**Calculated mean nearest-neighbour distance, degree of spin polarisation near the Fermi level, density of states near the Fermi level and net spin moment per atom of crystals of three elements**

Calculated mean nearest-neighbour distance, degree of spin polarisation near the Fermi level, density of states near the Fermi level and net spin moment per atom are given below for 7 crystals of three elements. All values were obtained with rSCAN using VASP 6.6.1.

| crystal | structure | mean nearest-neighbour distance (Å) | degree of spin polarisation (%) | DOS within 0.2 eV of the Fermi level (states/eV per atom) | net moment per atom (μB) |
|---|---|---|---|---|---|
| NbCrC2 | R-3m | 2.15 | 28 | 0.39 | 0.55 |
| Al2CoCu | P-6m2 | 2.48 | 6 | 0.33 | 0.27 |
| TiAlCo2 | P4/mmm | 2.51 | 95 | 0.31 | 0.25 |
| MnInCo2 | Heusler | 2.59 | 57 | 1.00 | 1.43 |
| MnPd2Sb | Heusler | 2.79 | 10 | 0.34 | 1.12 |
| CoAu2Sn | Heusler | 2.84 | 51 | 0.51 | 0.52 |
| NdAu2Sn2 | I4/mmm | 2.90 | 71 | 1.09 | 0.70 |

The density of states near the Fermi level is highest for NdAu2Sn2, at 1.09 states/eV per atom, and lowest for TiAlCo2, at 0.31 states/eV per atom. There is a broad tendency for the net spin moment per atom and the density of states near the Fermi level to rise together, with some exceptions. MnPd2Sb does not follow this pattern: its net spin moment per atom is larger than that of CoAu2Sn (1.12 μB against 0.52 μB), yet its density of states near the Fermi level is lower (0.34 states/eV per atom against 0.51 states/eV per atom).